### Table of density of states near the Fermi level and maximum atomic spin moment for films with (100) faces that contain nickel

Listed here are 12 films with (100) faces that contain nickel with their density of states near the Fermi level and maximum atomic spin moment. I obtained every value from PBE calculations run in Quantum ESPRESSO.

```
crystal,crystal structure,film,DOS within 0.2 eV of the Fermi level (states/eV per atom),max. spin moment of an atom (μB)
NiPt2Mo(100),–,"9 Å, Ni at the surface",1.163,0.15
Ni5Pd(100),C2/m,12.4 Å,1.828,0.82
Ni3AuPt(100),–,"8 Å, Au at the surface",1.584,0.83
Ni2Pt(100),Immm,6.7 Å,1.618,0.89
Ni3Pt2(100),C2/m,11.2 Å,1.587,0.89
CoNi3PtRu(100),–,"13 Å, Ru at the surface",1.367,2.04
CoNi3Pt2(100),–,"13 Å, Pt at the surface",1.393,2.05
Fe3Ni2(100),C2/m,5.8 Å,1.112,2.73
Fe5Ni(100),Cmmm,6.0 Å,1.033,2.84
FeNi(100),C2/m,16.4 Å,0.976,2.85
Fe2Ni3(100),C2/m,10.8 Å,1.054,2.87
FeNi3(100),Pmmn,8.1 Å,1.100,2.96
```

On the whole, the maximum atomic spin moment falls as the density of states near the Fermi level rises, though not for every pair. Ni2Pt(100) and NiPt2Mo(100) go against this: Ni2Pt(100) has the higher density of states near the Fermi level of the two (1.618 states/eV per atom against 1.163 states/eV per atom), yet its maximum atomic spin moment is larger (0.89 μB against 0.15 μB). I see the same kind of exception when comparing FeNi3(100) with Fe5Ni(100). The density of states near the Fermi level of FeNi3(100) is higher, 1.100 states/eV per atom against 1.033 states/eV per atom, yet the maximum atomic spin moment of FeNi3(100) is larger, 2.96 μB against 2.84 μB for Fe5Ni(100).